# Crystals of three elements: minimum direct gaps

Calculated with r2SCANh in VASP, the minimum direct gaps of 19 crystals of three elements are collected in the table below. Relaxation of the crystal structures had been done beforehand with PBEsol. Mean atomic masses in the table follow directly from the formulas and are not results of the calculations.

```
crystal,minimum direct gap (eV),mean atomic mass (u)
PbPS3 (P2_1/c),3.3,67
ZrTiO4 (Pc),4.3,34
BaTeO3 (P2_1/m),3.7,63
BaHgO2 (R-3m),3.8,92
VTl3Se4 (I-43m),2.3,122
YCuO2 (P6_3/mmc),4.0,46
TiSi2O6 (C2),5.7,22
Li3VO4 (Pmn2_1),5.4,17
TiSiC2 (R3m),2.2,25
TiSiO4 (F-43m),5.7,23
TiCoBi (half-Heusler),2.4,105
ZrSi2O6 (C2),6.9,27
Ti2N2O (Cmc2_1),3.2,28
MgGeSb2 (Pna2_1),1.2,85
AlGa2N3 (P6_3mc),3.7,35
HgPbO2 (R-3m),2.7,110
Sc3Si6N11 (P4bm),3.7,23
LiHF2 (R-3m),10.2,11
NbTl3Se4 (I-43m),2.6,128
```

Taken over the whole table, a smaller minimum direct gap is mostly found together with a higher mean atomic mass. The tendency does not hold for BaHgO2 and TiSiC2. Of the two, BaHgO2 has the higher mean atomic mass (92 u against 25 u), while its minimum direct gap is larger: 3.8 eV against 2.2 eV.